### Table of volume per atom and density for crystals that contain niobium

The table lists the volume per atom and density of 18 crystals that contain niobium, calculated with rSCAN in VASP. The mean atomic mass is not a result of the calculations but follows from the formula. Whether each of these crystals can actually be made is not established by such calculations, and some exist only on paper.

| crystal | structure | volume per atom (Å³) | mean atomic mass (u) | density (g/cm³) |
|---|---|---|---|---|
| Ta2NbGe3 | P-3m1 | 17.95 | 112.1 | 10.371 |
| NbAs | I4_1md | 17.68 | 83.9 | 7.881 |
| NbP | I4_1md | 16.05 | 61.9 | 6.407 |
| ZrTi2NbSi8 | Pmm2 | 15.00 | 42.0 | 4.653 |
| NbRhIr2 | P4/mmm | 14.73 | 145.1 | 16.351 |
| NbCoRu2 | P4/mmm | 13.71 | 88.5 | 10.718 |
| Ta3NbN4O4 | Cm | 13.56 | 63.0 | 7.710 |
| NbMoSiC | P3m1 | 13.25 | 57.2 | 7.173 |
| NbNi2Rh | P4/mmm | 12.87 | 78.3 | 10.104 |
| LiNbO3 | P4mm | 12.83 | 29.6 | 3.826 |
| NbCo2Rh | P4/mmm | 12.64 | 78.4 | 10.301 |
| Rb2NbVO6 | Fm-3m | 12.42 | 41.1 | 5.490 |
| Zr2Hf2NbN5 | R-3m | 11.54 | 70.2 | 10.107 |
| Na2NbVO6 | Fm-3m | 11.39 | 28.6 | 4.168 |
| Li2NbVO6 | Fm-3m | 11.24 | 25.4 | 3.750 |
| NbN | NiAs type | 11.03 | 53.5 | 8.047 |
| Ta3NbN4 | C2 | 10.85 | 86.5 | 13.231 |
| TiNbN2 | Pmm2 | 10.27 | 42.2 | 6.823 |

Crystals with a higher mean atomic mass tend to have a higher density as well, though not without exceptions. One departure from this is found for NbAs compared with Zr2Hf2NbN5. The mean atomic mass is higher for NbAs (83.9 u against 70.2 u), but the density is lower (7.881 g/cm³ against 10.107 g/cm³). The volume per atom is 17.68 Å³ for NbAs and 11.54 Å³ for Zr2Hf2NbN5. This difference is why NbAs is less dense although its atoms are heavier: density is mean atomic mass divided by volume per atom. If the table is divided, the 3 crystals that contain rhodium give a mean density of 12.252 g/cm³, and the others give 7.357 g/cm³.